**Surface energy and mean nearest-neighbour distance in a set of films that contain tantalum**

I calculated the surface energy and mean nearest-neighbour distance of 8 films that contain tantalum with PET-OMat-S in UPET and list the results in the table below.

| crystal | crystal structure | film | surface energy (J/m²) | mean nearest-neighbour distance (Å) |
|---|---|---|---|---|
| TaTe4(110) | P4/mcc | 9.2 Å | 0.11 | 2.85 |
| TaW3Mo(010) | Fmm2 | 6.7 Å | 2.99 | 2.71 |
| TaW2Mo(001) | C2/c | 6.8 Å | 2.96 | 2.70 |
| Ta4InTe4Se4(001) | F-43m | 11.2 Å | 0.18 | 2.63 |
| TaWMo(110) | Fmm2 | 6.6 Å | 3.11 | 2.63 |
| Ta2WMoSi8(010) | Cmm2 | 4.0 Å | 2.08 | 2.54 |
| TaN(10-10) | P-62m | 16.5 Å | 2.12 | 2.09 |
| TaMo3N4(010) | C2/m | 5.7 Å | 2.04 | 2.06 |

In these data, knowing the mean nearest-neighbour distance of a crystal says little about its surface energy. In terms of mean nearest-neighbour distance, TaTe4(110) (2.85 Å) and TaMo3N4(010) (2.06 Å) mark the two ends of the set.